# Point defects in crystals that contain rhodium: density of states near the Fermi level and substitution energy

The table below gives the density of states near the Fermi level and substitution energy of 15 point defects in crystals that contain rhodium, which I calculated with r2SCAN in the unnamed code.

```
crystal      crystal structure                                                              defect  DOS within 0.4 eV of the Fermi level (states/eV per atom)  substitution energy (eV)
MnAl2FeRh4              P4/mmm                                          Ag-doped, cell of 32 atoms                                                       0.26                       2.2
MgRh6As4                 P-6m2                                          Fe-doped, cell of 33 atoms                                                       0.47                       1.4
VRh                     P4/mmm                                          Co-doped, cell of 32 atoms                                                       1.03                       0.8
Al4RhRu3                 Im-3m                                          Ni-doped, cell of 32 atoms                                                       0.62                       0.8
Rh2Ru5                    C2/m                                          Au-doped, cell of 35 atoms                                                       1.02                       0.7
Cr3Rh                    Pm-3n                                          Cu-doped, cell of 32 atoms                                                       1.29                       0.5
MnRhSb            half-Heusler                                          Si-doped, cell of 24 atoms                                                       0.58                       0.5
Zr2Rh                   I4/mcm                                          Au-doped, cell of 24 atoms                                                       1.19                       0.4
Ti2Rh                   I4/mmm                                          Ta-doped, cell of 27 atoms                                                       0.55                       0.4
CuRh2Se4                spinel                                           I-doped, cell of 28 atoms                                                       0.42                       0.4
Li2Ga4PtRh                R-3m  In-doped, +2% biaxial strain in the (0001) plane, cell of 32 atoms                                                       0.32                       0.2
Rh3W                  P6_3/mmc                                          Mo-doped, cell of 24 atoms                                                       0.70                       0.1
TiCo3Rh3Mo                P4mm                                          Ru-doped, cell of 32 atoms                                                       0.78                      -0.1
Al6CoRh2Ru3               Cmmm                                          Ni-doped, cell of 48 atoms                                                       0.42                      -0.5
Rh                         fcc                                          Al-doped, cell of 27 atoms                                                       1.29                      -1.9
```

Ag-doped MnAl2FeRh4 has the highest substitution energy in the table, at 2.2 eV, and Al-doped Rh the lowest, at -1.9 eV. Sorting by substitution energy does not bring the density of states near the Fermi level into any clear order.

All defects here are neutral. Their energies refer to atoms exchanged with the pure elements.